For 13 crystals of space group C222, the following table gives the volume per atom and density. All values were calculated with MACE-MPA-0+D3(BJ), using MACE 0.3.16.

| crystal | volume per atom (Å³) | density (g/cm³) |
|---|---|---|
| ZrSi2O6 | 17.25 | 2.603 |
| Ti2SnO6 | 21.09 | 2.715 |
| Si2GeO6 | 14.64 | 2.833 |
| Ge2SnO6 | 18.45 | 3.600 |
| HfSi2O6 | 16.88 | 3.613 |
| Hf2GeO6 | 21.93 | 4.423 |
| Zn3SeS2 | 18.66 | 5.031 |
| HfTi3O8 | 12.19 | 5.110 |
| Zr2HfSiO8 | 12.89 | 5.549 |
| Zr2HfGeO8 | 13.52 | 5.746 |
| Cr2WSi6 | 12.20 | 6.902 |
| Y3AlIn4N8 | 12.86 | 6.983 |
| Hf3TiO8 | 13.42 | 7.332 |

Crystals with a higher density mostly have a smaller volume per atom. An exception is Hf2GeO6: its density is higher than that of ZrSi2O6 (4.423 g/cm³ against 2.603 g/cm³), yet its volume per atom is larger (21.93 Å³ against 17.25 Å³).

Although the atoms of Hf2GeO6 take up more room than those of ZrSi2O6, Hf2GeO6 has the higher density. The reason is its larger mean atomic mass, 58.40 u compared with 27.04 u, since density equals mean atomic mass over volume per atom. Likewise, Zn3SeS2 and Si2GeO6 do not follow the pattern. The density of Zn3SeS2 is higher than that of Si2GeO6 (5.031 g/cm³ and 2.833 g/cm³ respectively), whereas its volume per atom is larger (18.66 Å³ against 14.64 Å³). Zn3SeS2 outweighs Si2GeO6 in density despite having more room per atom, because its mean atomic mass of 56.54 u exceeds that of Si2GeO6, 24.98 u, and density is the ratio of mean atomic mass to volume per atom.